For 13 crystals that contain hafnium, the table shows the densities of states near the Fermi level. These were obtained from PBE calculations in Quantum ESPRESSO. The mean atomic mass depends only on the formula, not on the calculations. These results say nothing about whether each crystal can be made. Some have so far only been described on paper.

| crystal | structure | mean atomic mass (u) | DOS within 0.2 eV of the Fermi level (states/eV per atom) |
|---|---|---|---|
| HfTi2VN4 | P2/m | 48 | 0.432 |
| ZrHfTi2N4 | R-3m | 53 | 0.386 |
| HfV2SiC2 | P3m1 | 55 | 0.607 |
| HfNbO4 | R-3m | 56 | 1.000 |
| Zr2HfTiN4 | Pmm2 | 58 | 0.372 |
| HfNi2Si2 | I4/mmm | 70 | 0.519 |
| HfNbC2 | Pmmn | 74 | 0.315 |
| HfTa2Si6 | C222 | 79 | 0.214 |
| Hf3Nb2N5 | R-3m | 79 | 0.359 |
| ZrHfIn2Si2 | P-3m1 | 93 | 0.746 |
| HfC | P6_3/mmc | 95 | 0.085 |
| Hf4N3 | R3m | 108 | 0.624 |
| MgHf2Nb | Pmm2 | 119 | 1.028 |

At the top of the range in density of states near the Fermi level stands MgHf2Nb, with 1.028 states/eV per atom. At the bottom stands HfC, with 0.085 states/eV per atom. For these crystals, the mean atomic mass and the density of states near the Fermi level appear unrelated. For HfV2SiC2 and HfNbO4, the mean atomic mass is nearly the same, 55 u against 56 u. The density of states near the Fermi level differs clearly, 0.607 states/eV per atom against 1.000 states/eV per atom.